## Results for crystals that contain bismuth: band gaps

The following values are calculated, not measured: band gaps for 13 crystals that contain bismuth, obtained with GLLB-SC in GPAW. The geometries used here come from an earlier relaxation with PBE+D3(BJ). Note that the mean atomic mass column comes from the chemical formula, not from the calculations.

<table>
<tr><th>crystal</th><th>structure</th><th>band gap (eV)</th><th>mean atomic mass (u)</th></tr>
<tr><td>BiAsN2F2</td><td>C2/c</td><td>3.736</td><td>58.32</td></tr>
<tr><td>Ta2BiPS4O4</td><td>Cm</td><td>3.543</td><td>66.17</td></tr>
<tr><td>Ca4BiI5</td><td>I4/mmm</td><td>3.354</td><td>100.38</td></tr>
<tr><td>BiSbS2I2</td><td>Pmn2_1</td><td>2.723</td><td>108.11</td></tr>
<tr><td>AgBiP2Se6</td><td>R-3</td><td>2.152</td><td>85.26</td></tr>
<tr><td>BiS2</td><td>C2/m</td><td>1.981</td><td>91.03</td></tr>
<tr><td>YBiTe3</td><td>R3m</td><td>1.493</td><td>136.14</td></tr>
<tr><td>BiSbS3</td><td>R3m</td><td>0.973</td><td>85.38</td></tr>
<tr><td>Bi2Sb2Te3S3</td><td>R3m</td><td>0.902</td><td>114.05</td></tr>
<tr><td>CuBiSbCl</td><td>P3m1</td><td>0.860</td><td>107.43</td></tr>
<tr><td>BiSb3Te3S3</td><td>Cm</td><td>0.642</td><td>105.32</td></tr>
<tr><td>Bi2Se3</td><td>R-3m</td><td>0.635</td><td>130.97</td></tr>
<tr><td>BiSbTe2Se</td><td>R3m</td><td>0.234</td><td>132.98</td></tr>
</table>

At the upper end of the band gap values is BiAsN2F2 with 3.736 eV. At the lower end is BiSbTe2Se with 0.234 eV. As a rule, though not without exceptions, a larger band gap goes together with a lower mean atomic mass in this table. An exception is BiSbS2I2: its band gap (2.723 eV) is larger than that of BiSbS3 (0.973 eV), yet its mean atomic mass (108.11 u) is higher than that of BiSbS3 (85.38 u). The 4 crystals that contain tellurium have a mean band gap of 0.818 eV, against 2.217 eV for the others.